The table collects calculated maximum zone-centre phonon frequency without LO shift and minimum optical phonon frequency for 15 crystals of space group P6_3/mmc. The method was PET-OMAD-S, and the program UPET 0.3.1. Note the difference in kind: the mean atomic mass comes from the formula, not from the calculations.

| crystal | max. phonon at Γ, no LO shift (cm⁻¹) | min. optical phonon at Γ (cm⁻¹) | mean atomic mass (u) |
|---|---|---|---|
| SrGa2P2 | 309.2 | 50.48 | 57.80 |
| AlC | 659.4 | 132.86 | 19.50 |
| MgGa2P2 | 306.7 | 54.33 | 45.14 |
| CaGa2P2 | 307.5 | 58.52 | 48.29 |
| Cs3AuTe | 122.2 | −27.40 | 144.66 |
| Au | 145.1 | 28.12 | 196.97 |
| BaInAs | 163.1 | −52.58 | 109.02 |
| Mn3Ir | 282.0 | 113.50 | 89.26 |
| Al | 315.1 | 98.45 | 26.98 |
| MoP2 | 537.7 | 90.58 | 52.63 |
| Sc2Si | 321.5 | 151.73 | 39.33 |
| AgPbB | 492.8 | −244.96 | 108.63 |
| LiGaAs | 380.4 | 71.64 | 50.53 |
| ScInS2 | 352.1 | 38.91 | 55.97 |
| BaHgAs | 125.5 | 41.30 | 137.61 |

Looking down the column for minimum optical phonon frequency, we find the highest value for Sc2Si (151.73 cm⁻¹) and the lowest for AgPbB (−244.96 cm⁻¹). By and large, the minimum optical phonon frequency falls as the mean atomic mass rises in this table, so that a higher mean atomic mass usually means a lower minimum optical phonon frequency.

Not every pair fits, however. For Mn3Ir and MgGa2P2 the mean atomic mass is 89.26 u and 45.14 u, and the minimum optical phonon frequency is 113.50 cm⁻¹ and 54.33 cm⁻¹, so the higher mean atomic mass here goes with the higher minimum optical phonon frequency. With a mean atomic mass of 109.02 u, BaInAs is very close to AgPbB, at 108.63 u. The minimum optical phonon frequency is another matter: −52.58 cm⁻¹ for BaInAs, −244.96 cm⁻¹ for AgPbB.

In the table, a negative frequency stands for an imaginary one. An imaginary frequency shows that the structure is not stable in this form.